Ionisation energy and minimum direct gap of films with (110) faces

The table below holds calculated values of ionisation energy and minimum direct gap for 11 films with (110) faces. All of them come from HISS runs in the unnamed plane-wave code. The calculations start from structures already relaxed with HSE06.

| crystal | crystal structure | film | ionisation energy (eV) | minimum direct gap (eV) |
|---|---|---|---|---|
| Ba3ZnN2O(110) | P4/mmm | 5.7 Å | 2.8 | 1.749 |
| Sr2ZnAsP(110) | Cmc2_1 | 4.1 Å | 3.6 | 1.815 |
| Ga2GeTe(110) | I-42d | 4.2 Å | 5.6 | 1.990 |
| MgHgTe2(110) | I-42d | 13.7 Å | 6.1 | 2.321 |
| CuBSe2(110) | I-42d | 9.3 Å | 6.2 | 2.684 |
| Cd2SeS(110) | I-42d | 6.3 Å | 6.6 | 2.891 |
| ZrO2(110) | P2_1/c | 3.6 Å | 8.1 | 6.207 |
| TiO2(110) | Pbcn | 10.5 Å | 9.0 | 5.080 |
| Mg2V2O7(110) | C2/m | 15.1 Å | 9.2 | 5.207 |
| ZnMoO4(110) | P2/c | 7.2 Å | 9.7 | 4.935 |
| SrGeF6(110) | Fm-3m | 5.9 Å | 11.1 | 8.650 |

In most pairs of crystals, the one with the larger minimum direct gap also has the higher ionisation energy. ZrO2(110) and ZnMoO4(110) go against this tendency: ZrO2(110) has the larger minimum direct gap (6.207 eV against 4.935 eV), yet its ionisation energy is lower (8.1 eV against 9.7 eV). The minimum direct gap ranges from 1.749 eV for Ba3ZnN2O(110) to 8.650 eV for SrGeF6(110).